Formation energy, net spin moment per atom and band gap on the k-point mesh of crystals of space group Pmc2_1

We calculate the formation energy, net spin moment per atom and band gap on the k-point mesh of 6 crystals of space group Pmc2_1 with PBE+U, using VASP, and collect the results below. Zero stands for any gap under 0.1 eV. Unlike the other columns, the mean atomic mass follows from the formula rather than from the calculations.

```
crystal	formation energy (eV/atom)	mean atomic mass (u)	net moment per atom (μB)	gap on the k-point mesh (eV)
EuGe2SnP3	-0.306	72.7	1.0	0.00
Gd2Cd11Au	-0.147	124.9	0.0	0.00
CsNb2CoO7	-2.452	44.5	0.0	1.07
MnTl4AgF9	-2.144	76.8	0.2	1.08
CsV2BiO7	-2.198	50.5	0.0	1.81
CsTa2CrO7	-2.861	59.9	0.3	2.17
```

We see no clear trend linking the net spin moment per atom to the mean atomic mass in these data.